**Formation energy, band gap and effective hole mass across crystals of space group Pmmm**

For 16 crystals of space group Pmmm, we calculated the formation energy, band gap and effective hole mass with r2SCAN in GPAW 26.7.0, and the results are gathered in the table below. The mean atomic mass follows from the formula and does not depend on the calculations.

| crystal | mean atomic mass (u) | formation energy (eV/atom) | band gap (eV) | hole mass (mₑ) |
|---|---|---|---|---|
| Si3GeO8 | 23.7 | -2.53 | 4.799 | 1.291 |
| CsSnI2Br | 117.1 | -1.26 | 1.813 | 0.309 |
| GeSn3O8 | 46.4 | -1.82 | 1.530 | 1.570 |
| ZrTi3O8 | 30.2 | -3.35 | 2.200 | 2.217 |
| Hf2SiSnO8 | 52.6 | -2.88 | 2.680 | 2.183 |
| HfSn3O8 | 55.2 | -2.35 | 2.392 | 1.561 |
| Zr2HfSiO8 | 43.1 | -3.30 | 2.217 | 2.587 |
| Si2GeSnO8 | 31.3 | -2.16 | 3.218 | 1.463 |
| TiSi2SnO8 | 29.2 | -2.51 | 1.763 | 1.821 |
| TiSiO4 | 23.3 | -2.94 | 1.671 | 2.005 |
| K3NaH4 | 18.0 | -0.26 | 3.340 | 1.299 |
| YScAl2N4 | 30.5 | -1.38 | 1.236 | 0.391 |
| CsGeI2Br | 107.8 | -1.12 | 1.757 | 0.319 |
| HfTi3O8 | 37.5 | -3.37 | 2.208 | 2.203 |
| ZnCd2Br4F2 | 72.0 | -1.44 | 2.383 | 1.245 |
| HfSiSn2O8 | 47.7 | -2.42 | 2.413 | 2.085 |

Zr2HfSiO8 has the largest effective hole mass of the table, 2.587 mₑ. At the other end is CsSnI2Br, with 0.309 mₑ. There is a general tendency for the effective hole mass to be smaller in crystals whose formation energy is higher.

An exception appears with GeSn3O8 and Si3GeO8. The effective hole mass of GeSn3O8 is larger (1.570 mₑ, against 1.291 mₑ for Si3GeO8), even though GeSn3O8 has the higher formation energy (-1.82 eV/atom, against -2.53 eV/atom). If we separate out the 11 crystals that contain oxygen, their effective hole mass averages 1.908 mₑ. For the rest, the average is 0.713 mₑ.